The table lists the calculated density of states near the Fermi level and outward shift of the neighbours of 11 point defects in crystals that contain tellurium, obtained with PBE+D3(BJ) in VASP 6.6.1.

| crystal | crystal structure | defect | DOS within 0.4 eV of the Fermi level (states/eV per atom) | mean outward shift of neighbours (Å) |
|---|---|---|---|---|
| TaMoTeS3 | P3m1 | Mo vacancy, cell of 23 atoms | 0.8 | 0.02 |
| Nb2TeS3 | P3m1 | Te-on-S antisite (site 3 of 3), cell of 24 atoms | 0.7 | 0.13 |
| ZrTeSe | P-6m2 | Te-on-Se antisite, cell of 24 atoms | 0.5 | 0.10 |
| ZrSnTe4 | P2/m | Te-on-Sn antisite, cell of 24 atoms | 0.5 | 0.00 |
| CuTe | Pmmn | Cu vacancy, cell of 31 atoms | 0.4 | -0.09 |
| Pt3Te2Se4 | P-3m1 | Pt vacancy (next to 3 Se and 3 Te), cell of 35 atoms | 0.4 | 0.02 |
| Pt2TeSe3 | P-3m1 | Se vacancy (site 2 of 3), cell of 35 atoms | 0.4 | -0.01 |
| Hf2TeSe3 | P3m1 | Se vacancy (site 2 of 3), cell of 23 atoms | 0.3 | 0.02 |
| P4Te3 | R-3m | P vacancy (6-fold site), cell of 27 atoms | 0.3 | -0.08 |
| Pt3Te2Se3S | P3m1 | Se-on-Te antisite (site 2 of 2), cell of 36 atoms | 0.3 | -0.04 |
| Sn2TeSeS2 | P3m1 | S-on-Sn antisite (next to 3 Se and 3 Te), −0.75% biaxial strain in the (0001) plane, cell of 24 atoms | 0.2 | -0.12 |

The Te-on-S antisite in Nb2TeS3 has the largest outward shift of the neighbours in the table, at 0.13 Å, and the S-on-Sn antisite in Sn2TeSeS2 the smallest, at -0.12 Å. A higher density of states near the Fermi level tends to go with a larger outward shift of the neighbours. The tendency does not hold for the Cu vacancy in CuTe and the Se vacancy in Hf2TeSe3: the density of states near the Fermi level of the Cu vacancy in CuTe is higher (0.4 states/eV per atom against 0.3 states/eV per atom), while its outward shift of the neighbours is smaller (-0.09 Å against 0.02 Å).